Crystals of the CsCl type: volume per atom and density

This table covers 15 crystals of the CsCl type. Its columns give the volume per atom and density, computed with PBE using the unnamed code. The mean atomic mass is the exception among the columns. It follows from the formula alone.

| crystal | mean atomic mass (u) | volume per atom (Å³) | density (g/cm³) |
|---|---|---|---|
| YbBi | 191.01 | 31.5 | 10.1 |
| YHg | 144.75 | 25.9 | 9.3 |
| SrOs | 138.93 | 23.3 | 9.9 |
| CuAu | 130.26 | 15.0 | 14.4 |
| CsI | 129.91 | 50.8 | 4.2 |
| PbO | 111.60 | 16.6 | 11.2 |
| CsAs | 103.92 | 39.6 | 4.4 |
| HfN | 96.25 | 11.3 | 14.2 |
| KZn | 52.24 | 37.3 | 2.3 |
| CoSi | 43.51 | 10.8 | 6.7 |
| NiSi | 43.39 | 11.4 | 6.3 |
| GaN | 41.87 | 10.3 | 6.7 |
| AlN | 20.49 | 8.9 | 3.8 |
| BN | 12.41 | 6.2 | 3.3 |
| LiO | 11.47 | 7.7 | 2.5 |

Now compare the volume per atom with the mean atomic mass. Crystals whose volume per atom is larger mostly have a higher mean atomic mass too. This is a tendency, not a strict rule. Compare KZn with CuAu. The volume per atom is 37.3 Å³ for KZn and 15.0 Å³ for CuAu. The mean atomic mass is 52.24 u for KZn and 130.26 u for CuAu. So here the trend breaks, since the mean atomic mass of KZn is lower. Likewise for CsAs compared with SrOs. The larger volume per atom belongs to CsAs, with 39.6 Å³ against 23.3 Å³. Its mean atomic mass should then follow the tendency. Instead it is lower, with 103.92 u against 138.93 u for SrOs.